**Maximum zone-centre phonon frequency without LO shift, minimum optical phonon frequency and mean nearest-neighbour distance for a set of crystals of three elements**

We calculated the maximum zone-centre phonon frequency without LO shift, minimum optical phonon frequency and mean nearest-neighbour distance of 8 crystals of three elements with MACE-MPA-0, using MACE 0.3.16, and collected the results in the table below.

```
crystal	structure	max. phonon at Γ, no LO shift (cm⁻¹)	min. optical phonon at Γ (cm⁻¹)	mean nearest-neighbour distance (Å)
Ge3Sn7C2	P3m1	896	-211.59	2.43
LiCdH2	P4/mmm	1065	-329.91	2.14
TaNbN2	Pmm2	582	157.67	2.22
InAlN2	R-3m	614	155.88	2.16
NbVNi6	C2/m	248	133.98	2.53
NbMnSi2	P2_1	400	129.18	2.45
TaNb5P6	P-6	333	-76.74	2.45
VZnAs	C2	230	65.81	2.52
```

Crystals with a higher maximum zone-centre phonon frequency without LO shift tend to have a smaller mean nearest-neighbour distance, though not in every case. One exception is Ge3Sn7C2 compared with TaNbN2: Ge3Sn7C2 has the higher maximum zone-centre phonon frequency without LO shift of the two (896 cm⁻¹ against 582 cm⁻¹), yet its mean nearest-neighbour distance is larger (2.43 Å against 2.22 Å). Looking at the mean nearest-neighbour distance, NbVNi6 comes out on top with 2.53 Å, and LiCdH2 comes last with 2.14 Å. A negative entry in the phonon frequencies above marks an imaginary frequency. Where one appears, the structure is not stable as given.